# Films that contain oxygen: ionisation energy, electron affinity and minimum direct gap

Calculations with revPBE, performed in Quantum ESPRESSO 7.5, provide the ionisation energy, electron affinity and minimum direct gap of the 11 films that contain oxygen gathered in the following table. Before these calculations, the crystal structures had been relaxed with PBEsol.

```
crystal         crystal structure                    film  ionisation energy (eV)  electron affinity (eV)  minimum direct gap (eV)
SiO2(100)                       –  10 Å, O at the surface                    8.45                    3.71                      4.7
YVO4(110)                I4_1/amd                  10.1 Å                    7.42                    4.59                      2.8
AlHO2(010)                   Pnma                   7.1 Å                    6.36                    2.33                      4.0
In2O3(0001)                  R-3c                  12.1 Å                    6.20                    4.76                      1.4
LaTaO4(110)                  C2/m                   7.7 Å                    6.02                    1.70                      4.4
Ta2O5(010)                   Pmmn                  19.5 Å                    5.45                    4.42                      2.0
ZnCdO2(010)                Pmc2_1                  18.0 Å                    5.36                    4.99                      0.4
ZrTiPb2O6(010)               Amm2                  16.0 Å                    5.31                    2.76                      2.6
HfO2(100)                P4_2/nmc                   8.9 Å                    4.87                    1.73                      3.2
HfTiO4(001)               P-42_1m                  18.5 Å                    4.85                    2.35                      2.5
Bi2SeO2(101)               I4/mmm                  11.1 Å                    4.42                    2.98                      1.6
```

On the whole, the minimum direct gap is smaller where the electron affinity is larger, although the trend is not strict. Among the departures from this tendency is SiO2(100). Its electron affinity of 3.71 eV exceeds the 1.73 eV of HfO2(100), whereas its minimum direct gap (4.7 eV) is larger than the 3.2 eV found for HfO2(100). In terms of electron affinity, the table spans from LaTaO4(110), at 1.70 eV, up to ZnCdO2(010), at 4.99 eV.